Here we give the mean nearest-neighbour distances of 15 crystals that contain ruthenium. The values come from r2SCAN calculations in the unnamed plane-wave code. Note one point about the mean atomic mass. It is taken from the formula, not calculated.

```
crystal     structure  mean atomic mass (u)  mean nearest-neighbour distance (Å)
Pt3Ru3W2        P-6m2                   157                                2.713
TaRu3      Cu3Au type                   121                                2.738
CuAgIrRu         P4mm                   116                                2.633
CoRu5Sn6         C2/m                   106                                2.663
AgRu3          I4/mmm                   103                                2.683
CuRu3           P-6m2                    92                                2.608
AlRu3           Pm-3n                    83                                2.474
Ti2RuMo       Heusler                    73                                2.690
TaNbRuN3         Amm2                    69                                2.153
La2RuSbO6       Fm-3m                    60                                2.170
Al3NiRu2         Cmmm                    57                                2.523
Al3CoNiRu        P3m1                    50                                2.473
Al4Co3Ru        Im-3m                    48                                2.487
NiRu2Si6       I4/mmm                    48                                2.381
VRuSi4         P4/mmm                    44                                2.485
```

The mean nearest-neighbour distance and the mean atomic mass tend to rise together. A larger mean nearest-neighbour distance usually comes with a higher mean atomic mass. Compare VRuSi4 and TaNbRuN3: mean nearest-neighbour distance 2.485 Å and 2.153 Å, mean atomic mass 44 u and 69 u. Here the crystal with the larger mean nearest-neighbour distance has the lower mean atomic mass, against the trend.

The same happens with Al4Co3Ru and La2RuSbO6. Here Al4Co3Ru has the larger mean nearest-neighbour distance (2.487 Å, while La2RuSbO6 has 2.170 Å). Still, Al4Co3Ru has the lower mean atomic mass: 48 u against 60 u. Compare Pt3Ru3W2 with Ti2RuMo. Their mean nearest-neighbour distance is close, 2.713 Å and 2.690 Å. But the mean atomic mass is 157 u for Pt3Ru3W2 and 73 u for Ti2RuMo.